# Calculated mean nearest-neighbour distance, formation energy and density of crystals that contain zirconium

The following table contains calculated mean nearest-neighbour distance, formation energy and density for 13 crystals that contain zirconium. The calculations were done with SevenNet-l3i5 in SevenNet 0.13.0.

```
crystal,structure,mean nearest-neighbour distance (Å),formation energy (eV/atom),density (g/cm³)
ZrHfTaNb2N5,Imm2,2.205,-1.2764,10.31
Zr10AlSnPb6,P-31m,2.951,-0.3491,9.22
ZrHf2Pb3O9,Pmm2,2.151,-2.5189,9.11
ZrNbMo2,P2/m,2.759,0.0191,8.78
Zr2HfPb3O9,Cmmm,2.211,-2.4382,8.45
MgZrZnRu,F-43m,2.810,-0.2641,6.85
Sr2ZrHfO6,Pmna,2.184,-3.3171,6.35
Sr2ZrHfO6,P4/m,2.202,-3.3056,6.33
SrZrTiPbO6,Pm,2.067,-2.7651,6.25
Zr3HfSe8,I-42m,2.704,-1.0930,6.18
ZrHf3S8,Cmmm,2.652,-1.3075,6.07
Ba3Zr2TiO9,P-3m1,2.232,-3.1819,5.97
ZrSn3O8,Fmm2,1.947,-1.7216,2.55
```

There is a general tendency for the formation energy to be higher when the mean nearest-neighbour distance is larger. For Sr2ZrHfO6 (P4/m) and ZrSn3O8, the trend is reversed: Sr2ZrHfO6 (P4/m) has the larger mean nearest-neighbour distance of the two (2.202 Å and 1.947 Å), but the formation energy of Sr2ZrHfO6 (P4/m) (-3.3056 eV/atom) is lower than that of ZrSn3O8 (-1.7216 eV/atom).

Likewise, Zr10AlSnPb6 does not follow the trend when compared with ZrNbMo2. With a mean nearest-neighbour distance of 2.951 Å, Zr10AlSnPb6 exceeds the 2.759 Å of ZrNbMo2, while its formation energy (-0.3491 eV/atom) is lower than the 0.0191 eV/atom found for ZrNbMo2. A similar mean nearest-neighbour distance does not imply a similar formation energy, as ZrHfTaNb2N5 and Ba3Zr2TiO9 show: their mean nearest-neighbour distances are 2.205 Å and 2.232 Å, their formation energies -1.2764 eV/atom and -3.1819 eV/atom.